VASP was used with r2SCAN to calculate volume per atom and density. The calculations cover 11 crystals that contain carbon. The table below gives the results. The mean atomic mass is fixed by the composition. The calculations play no part in it.

```
crystal        structure  mean atomic mass (u)  volume per atom (Å³)  density (g/cm³)
Si6SnC5             Pmm2                  28.9                 12.14             3.96
ZrSiC2            P6_3mc                  35.8                 13.39             4.44
Nb5C6           P6_3/mcm                  48.8                 12.02             6.74
Nb4C3N              Fmm2                  52.7                 11.38             7.69
ZrNbWC3             P3m1                  67.3                 11.45             9.76
Si3Ge2Sn3PbC3         Cm                  69.1                 19.92             5.76
Hf3V3C4             P3m1                  73.6                 12.76             9.58
ZrTa5C6            P-3m1                  89.0                 11.43            12.94
Hf2TaC3             Immm                  95.7                 11.93            13.31
Hf6CN5             P-3m1                  96.1                 11.65            13.70
WC               WC type                  97.9                 10.38            15.66
```

For Si3Ge2Sn3PbC3, the volume per atom is 19.92 Å³. No other crystal in the table reaches this value. At the other end, WC has the smallest volume per atom, 10.38 Å³. Sorting by volume per atom gives a rough picture of the density. Crystals with a larger volume per atom mostly have a lower density. Compare Hf2TaC3 with Nb4C3N. The volume per atom is 11.93 Å³ for Hf2TaC3 and 11.38 Å³ for Nb4C3N, so it is larger for Hf2TaC3. The density is 13.31 g/cm³ for Hf2TaC3 and 7.69 g/cm³ for Nb4C3N, which is higher for Hf2TaC3. Hf2TaC3 has the larger volume per atom of the two, yet it is denser than Nb4C3N. The reason is that its atoms are heavier on average. Its mean atomic mass is 95.7 u, against 52.7 u for Nb4C3N.